## Calculated formation energy, volume per atom and density of crystals that contain nickel

The table below lists the formation energy, volume per atom and density of 10 crystals that contain nickel, as calculated with LAK in VASP 6.6.1. While the other values are calculated, the mean atomic mass is simply obtained from the chemical formula.

| crystal | structure | formation energy (eV/atom) | volume per atom (Å³) | density (g/cm³) | mean atomic mass (u) |
|---|---|---|---|---|---|
| LiNi | CsCl type | 0.25 | 11.5 | 4.7 | 32.82 |
| InNi2Au | P4/mmm | −0.01 | 15.3 | 11.7 | 107.29 |
| Ni2RuGe6 | P-3m1 | −0.02 | 16.5 | 7.3 | 72.69 |
| NiGe | Pnma | −0.15 | 13.9 | 7.8 | 65.66 |
| CoNi2RuSi8 | P2/m | −0.21 | 13.5 | 5.1 | 41.84 |
| Co3NiSi8 | Pm-3m | −0.21 | 12.8 | 5.0 | 38.35 |
| NiRuSi4 | P4/mmm | −0.21 | 14.1 | 5.3 | 45.35 |
| NiPd2RuGe2 | P-4m2 | −0.27 | 15.3 | 9.4 | 86.31 |
| NiPd2PtGe2 | P-4m2 | −0.43 | 15.5 | 10.9 | 101.98 |
| CaNi2Ge2 | I4/mmm | −0.44 | 17.0 | 5.9 | 60.54 |

The two properties tend to move together: where the volume per atom is larger, the mean atomic mass is usually higher too. The comparison between CaNi2Ge2 and InNi2Au departs from this pattern, since CaNi2Ge2 has the larger volume per atom, 17.0 Å³ against 15.3 Å³, while its mean atomic mass is lower, 60.54 u against 107.29 u.